We consider 10 crystals of two elements. For each of them, mean nearest-neighbour distance and Poisson's ratio were calculated with MACE-MPA-0, using MACE 0.3.16.

| crystal | mean nearest-neighbour distance (Å) | Poisson's ratio |
|---|---|---|
| NaBi3 (Cu3Au type) | 3.5093 | 0.362 |
| InAu2 (I4/mmm) | 2.8386 | 0.417 |
| LuAl3 (P6_3/mmc) | 2.8204 | 0.318 |
| NiTe (NiAs type) | 2.6769 | 0.331 |
| Fe3Pt2 (Immm) | 2.6435 | 0.349 |
| GaFe3 (Cu3Au type) | 2.5883 | 0.352 |
| CoIr (C2/m) | 2.5783 | 0.257 |
| CoCu3 (R-3m) | 2.5341 | 0.325 |
| YN (P6_3/mmc) | 2.3256 | 0.295 |
| Ta2S5 (C2/m) | 2.3163 | 0.306 |

For NaBi3 the mean nearest-neighbour distance is 3.5093 Å, the largest value in the table. For Ta2S5 it is 2.3163 Å, the smallest value. There is a general trend between the Poisson's ratio and the mean nearest-neighbour distance. It is not strict, but a higher Poisson's ratio mostly means a larger mean nearest-neighbour distance. GaFe3 and LuAl3 run against this tendency. Although GaFe3 has the higher Poisson's ratio (0.352, compared with 0.318 for LuAl3), its mean nearest-neighbour distance of 2.5883 Å is smaller than the 2.8204 Å of LuAl3.